The following 13 crystals of three elements were calculated with PBE0 in VASP 6.6.1, and the table gives their band gaps. The calculations were performed on structures previously relaxed with r2SCAN. Unlike the other columns, the mean atomic mass is obtained from the formula and not computed.

\begin{tabular}{lrrr}
\hline
crystal & structure & band gap (eV) & mean atomic mass (u) \\
\hline
Ga2SnTe & I-42d & 1.1 & 96.4 \\
NaMnBi & P4/nmm & 1.8 & 95.6 \\
CsCuBr3 & C222\_1 & 1.2 & 87.2 \\
Si6GeSn5 & P31m & 1.3 & 69.6 \\
Ba3In2O6 & I4/mmm & 2.9 & 67.1 \\
ScIn5N6 & P31m & 2.3 & 58.6 \\
GaBAs2 & R3m & 1.7 & 57.6 \\
SrSnO3 & Pnma & 4.2 & 50.9 \\
HfMoO5 & Pm & 2.8 & 50.6 \\
YScO3 & R-3c & 6.2 & 36.4 \\
SnSiO4 & Cmmm & 4.9 & 35.1 \\
MgZnO2 & R3m & 4.1 & 30.4 \\
MgSiO3 & C2/c & 7.3 & 20.1 \\
\hline
\end{tabular}

Crystals with a larger band gap tend to have a lower mean atomic mass, though not in every case. The tendency does not hold for NaMnBi compared with Si6GeSn5. With a larger band gap (1.8 eV, against 1.3 eV for Si6GeSn5), NaMnBi has a higher mean atomic mass, 95.6 u against 69.6 u. In this table the band gap is largest for MgSiO3 and smallest for Ga2SnTe, with values of 7.3 eV and 1.1 eV.